Comparing maximum zone-centre phonon frequency without LO shift, elastic constant C44 and Young's modulus across crystals of space group Fm-3m

All values in the table are calculated results: the maximum zone-centre phonon frequency without LO shift, elastic constant C44 and Young's modulus of 11 crystals of space group Fm-3m, obtained with PET-MAD-S 1.6 in UPET 0.3.1.

| crystal | max. phonon at Γ, no LO shift (cm⁻¹) | C44 (GPa) | Young's modulus (GPa) |
|---|---|---|---|
| K2AgWI6 | 159.6 | 5 | 20.4 |
| K2AgWCl6 | 348.4 | 6 | 27.0 |
| Cs2AgAsCl6 | 275.6 | 13 | 35.4 |
| Li3Mg | 319.2 | 13 | 16.9 |
| Au7Sn | 128.0 | 15 | 41.3 |
| Cs2CdPbH6 | 939.6 | 27 | 47.6 |
| Nb3Al | 298.5 | 46 | 66.0 |
| Y6ZnGaC2 | 519.0 | 51 | 139.9 |
| InPt7 | 194.1 | 56 | 130.2 |
| InMo3 | 214.1 | 76 | 100.4 |
| AlRe3 | 314.8 | 111 | 169.1 |

Crystals with a higher elastic constant C44 mostly also have a higher Young's modulus. InMo3 and Y6ZnGaC2 depart from this pattern. The elastic constant C44 is higher for InMo3 (76 GPa) than for Y6ZnGaC2 (51 GPa), yet the Young's modulus of InMo3, at 100.4 GPa, is lower than the 139.9 GPa found for Y6ZnGaC2.

The Young's modulus ranges from 16.9 GPa for Li3Mg up to 169.1 GPa for AlRe3. We split the table into the 3 crystals that contain silver and the others. The mean Young's modulus is 27.6 GPa for the first group and 88.9 GPa for the second.